Calculated degree of spin polarisation near the Fermi level and volume per atom of crystals of space group I-4m2 that contain oxygen

This table brings together 10 crystals of space group I-4m2 that contain oxygen and reports their degree of spin polarisation near the Fermi level and volume per atom, which we compute with PBEsol in VASP 6.6.1.

```
crystal    degree of spin polarisation (%)  volume per atom (Å³)
Li2MnCoO4                                4                   8.1
Li2FeNiO4                               48                   8.1
Li2FeCuO4                               27                   8.4
MnCoCu2O4                               36                   9.4
Na2MnNiO4                               25                   9.8
TiVO4                                   90                  11.0
MnCoAg2O4                               38                  11.0
NbMnO4                                  74                  11.9
TiTaO4                                  78                  12.2
ErTaO4                                 100                  14.5
```

A mean volume per atom of 8.2 Å³ characterizes the 3 crystals that contain lithium, while the remaining crystals average 11.4 Å³. As a rule, the crystals with the higher degree of spin polarisation near the Fermi level also show the larger volume per atom. Li2FeNiO4 and Na2MnNiO4 run against this trend: Li2FeNiO4 has the higher degree of spin polarisation near the Fermi level (48 % against 25 %), yet its volume per atom is smaller, 8.1 Å³ against 9.8 Å³.